The table below lists the substitution energy and distance to the site's neighbours of 16 antimony-doped crystals that contain tellurium, calculated at the PBE level with VASP.

```
crystal,crystal structure,defect,substitution energy (eV),mean distance to neighbours (Å)
TiTeSe,–,"Sb-doped, sheet, cell of 36 atoms",1.03,2.91
Re3MoTe4S4,R3m,"Sb-doped, cell of 24 atoms",0.42,2.78
HgTe,P3_121,"Sb-doped, cell of 24 atoms",0.70,2.95
NbTe2,–,"Sb-doped, sheet, cell of 36 atoms",1.99,3.04
Ga7Te10,R32,"Sb-doped, cell of 34 atoms",0.65,2.68
Sn2TeS3,Ima2,"Sb-doped, cell of 24 atoms",0.54,2.80
CdPbTeSe,R3m,"Sb-doped, cell of 28 atoms",1.24,3.10
GeSnTeS,R3m,"Sb-doped, cell of 28 atoms",1.24,2.66
InPbTe2,R-3m,"Sb-doped, cell of 28 atoms",0.44,3.12
CdPbTe2,R-3m,"Sb-doped, cell of 28 atoms",1.07,3.12
ZnHg4Te5,R3m,"Sb-doped, cell of 30 atoms",0.83,2.76
Zn6TeS5,P3m1,"Sb-doped, cell of 36 atoms",2.99,2.80
Be4TeO7,F-43m,"Sb-doped, cell of 48 atoms",8.17,2.05
Cd5Te4Se,Cm,"Sb-doped, cell of 30 atoms",1.59,2.78
ZnTe,zinc blende,"Sb-doped, cell of 32 atoms",1.43,2.60
Cd2TeSe,P3m1,"Sb-doped, cell of 36 atoms",1.55,2.78
```

Within this table, the distance to the site's neighbours and the substitution energy show no clear relation to each other. The 3 crystals that contain lead have a mean distance to the site's neighbours of 3.11 Å, while the remaining ones average 2.74 Å.

Defect energies are for neutral defects and for atoms exchanged with the pure elements.